Results for crystals that contain bismuth: mean nearest-neighbour distance, elastic constant C44 and density of states near the Fermi level

This table lists the mean nearest-neighbour distance, elastic constant C44 and density of states near the Fermi level of 11 crystals that contain bismuth, as calculated with r2SCAN in VASP.

```
crystal        structure  mean nearest-neighbour distance (Å)  C44 (GPa)  DOS within 0.2 eV of the Fermi level (states/eV per atom)
Sr2FeBiO6          Fm-3m                               2.1686      76.84                                                        0.1
Ca6SiBiN2          Fm-3m                               2.6217      47.27                                                        0.5
Al2GaBiAs2          P3m1                               2.5028      31.48                                                        0.0
GaIn2Bi2P          I-4m2                               2.6820      29.75                                                        0.0
YBi            rock salt                               3.1648      25.43                                                        0.1
GaInBi2            P-4m2                               2.8101      24.31                                                        0.1
InNiBi      half-Heusler                               2.7645      21.77                                                        0.4
AlGaBi2             P3m1                               2.7580      20.07                                                        0.0
AlIn2Bi3            P3m1                               2.8372      16.98                                                        0.0
Mg2CdBi2           P-3m1                               2.9811       1.20                                                        0.2
AuBi2           fluorite                               3.0425       0.08                                                        0.3
```

The highest elastic constant C44 in the table belongs to Sr2FeBiO6 (76.84 GPa), the lowest to AuBi2 (0.08 GPa). The table shows a tendency for a higher elastic constant C44 to go along with a smaller mean nearest-neighbour distance. Against the tendency, YBi has a higher elastic constant C44 than AlGaBi2 (25.43 GPa against 20.07 GPa) and still a mean nearest-neighbour distance that is larger, 3.1648 Å against 2.7580 Å.